### Minimum direct gaps for a set of crystals that contain magnesium

In the table below, 17 crystals that contain magnesium are listed together with their minimum direct gaps, which were calculated with r2SCAN using VASP 6.6.1. The structures used here were obtained beforehand by relaxation with PBEsol. The mean atomic mass is determined by the formula alone and does not come from the calculations.

```
crystal	minimum direct gap (eV)	mean atomic mass (u)
Mg3Bi2 (P-3m1)	0.41	98
MgZnPb3Te5 (Cm)	0.85	135
MgZnCd2O4 (Cm)	0.86	47
Mg2Zn4Te3Se3 (P3m1)	1.23	77
MgCd4Te3Se2 (Imm2)	1.35	101
MgSc2SnO6 (P-6m2)	1.61	33
MgZn5O6 (R3)	1.65	37
MgMoN2 (P6_3/mmc)	1.81	37
MgCdSe2 (R3m)	1.90	74
MgTiBi2O6 (R-3)	2.94	59
Mg2SiSnN4 (I-4)	2.96	31
Mg2ZnCdO4 (P4/mmm)	2.98	36
Mg2CdO3 (Immm)	3.20	35
Mg2HfTiO6 (P4mm)	3.61	37
MgAlGaO4 (R3m)	3.65	26
MgWO4 (P2/c)	3.84	45
MgSc2O4 (spinel)	4.50	25
```

For most entries, a larger minimum direct gap is accompanied by a lower mean atomic mass. MgWO4 and MgSc2SnO6 run against this tendency. Although MgWO4 has the larger minimum direct gap (3.84 eV, compared with 1.61 eV for MgSc2SnO6), its mean atomic mass of 45 u is higher than the 33 u of MgSc2SnO6.

MgTiBi2O6 and MgZn5O6 constitute a further counterexample. The larger minimum direct gap is obtained for MgTiBi2O6, at 2.94 eV compared with 1.65 eV for MgZn5O6. Nevertheless, the mean atomic mass of MgTiBi2O6 (59 u) is higher than the 37 u calculated for MgZn5O6. The smallest minimum direct gap is obtained for Mg3Bi2, with 0.41 eV, and the largest for MgSc2O4, with 4.50 eV. The minimum direct gap is nearly the same for MgZnPb3Te5 and MgZnCd2O4, at 0.85 eV and 0.86 eV. Their mean atomic mass, however, is 135 u and 47 u. For the 3 crystals that contain tellurium, the mean minimum direct gap is 1.14 eV. For the remaining crystals it is 2.57 eV.